Crystals that contain gallium: mean nearest-neighbour distance, minimum optical phonon frequency and maximum zone-centre phonon frequency without LO shift

The table below lists the mean nearest-neighbour distance, minimum optical phonon frequency and maximum zone-centre phonon frequency without LO shift of 9 crystals that contain gallium, calculated with r2SCAN in VASP.

```
crystal     structure  mean nearest-neighbour distance (Å)  min. optical phonon at Γ (cm⁻¹)  max. phonon at Γ, no LO shift (cm⁻¹)
Y2Ga3N5        I4/mmm                               2.0310                           −304.6                                 807.0
GaIn2N3          Immm                               2.2083                           −144.3                                 559.5
YSc2GaN4         Pmmm                               2.2134                           −130.7                                 623.7
GaInP2          P-4m2                               2.4249                             82.2                                 345.5
Ga4SbAs2P        P3m1                               2.4488                             39.7                                 352.9
AlGa2InAs4      P-4m2                               2.4839                             53.6                                 373.1
GaIn4AsP4         R3m                               2.5069                             38.2                                 360.1
GaAlSb2           R3m                               2.6635                             46.4                                 321.8
AlGaBi2           R3m                               2.7508                             35.8                                 288.9
```

In most cases, a crystal with a higher maximum zone-centre phonon frequency without LO shift has a smaller mean nearest-neighbour distance. The tendency does not hold for AlGa2InAs4 and GaInP2. Although the maximum zone-centre phonon frequency without LO shift of AlGa2InAs4 is higher (373.1 cm⁻¹, compared with 345.5 cm⁻¹), its mean nearest-neighbour distance of 2.4839 Å is larger than the 2.4249 Å of GaInP2. The largest mean nearest-neighbour distance in the table belongs to AlGaBi2, at 2.7508 Å. The smallest belongs to Y2Ga3N5, at 2.0310 Å.

Where a phonon frequency appears with a minus sign in the table, it represents an imaginary mode. The structure in question is therefore not stable in this arrangement. It should be recorded that these results do not show which of the crystals can actually be prepared. Some are known only from calculation.